The values below are calculated with PBEsol in SIESTA 5.4.2 and cover the substitution energy and density of states near the Fermi level of 12 indium-doped crystals.

| crystal | crystal structure | defect | substitution energy (eV) | DOS within 0.4 eV of the Fermi level (states/eV per atom) |
|---|---|---|---|---|
| Mn2CrTe3 | C2/m | In-doped, cell of 24 atoms | 0.127 | 0.52 |
| AlAu4 | R-3m | In-doped, cell of 35 atoms | 1.055 | 0.30 |
| CaGaAgSb2 | P3m1 | In-doped, cell of 30 atoms | 2.125 | 0.29 |
| Ni2Ge | P6_3/mmc | In-doped, cell of 36 atoms | 0.928 | 0.58 |
| CaBe2Ge2 | P4/nmm | In-doped, cell of 30 atoms | 1.251 | 0.18 |
| TaSn3Se8 | – | In-doped, sheet, cell of 24 atoms | -0.171 | 0.22 |
| CuSe2 | Pnnm | In-doped, cell of 24 atoms | -0.712 | 0.42 |
| LiFeAs | P4/nmm | In-doped, cell of 24 atoms | 1.521 | 0.60 |
| AgW4 | I4/mmm | In-doped, cell of 25 atoms | -0.864 | 0.75 |
| BaAl4 | I4/mmm | In-doped, −1.5% biaxial strain in the (001) plane, cell of 25 atoms | -0.040 | 0.31 |
| Au | hcp | In-doped, cell of 36 atoms | -0.929 | 0.29 |
| Ba2LaTaCu2O8 | P4/mmm | In-doped, cell of 28 atoms | -1.121 | 0.10 |

Across the table, the density of states near the Fermi level does not follow the substitution energy in any clear way. With 2.125 eV, In-doped CaGaAgSb2 tops the table in substitution energy, and In-doped Ba2LaTaCu2O8 comes last with -1.121 eV.

We consider neutral defects only, and the energies assume atoms exchanged with the pure elements.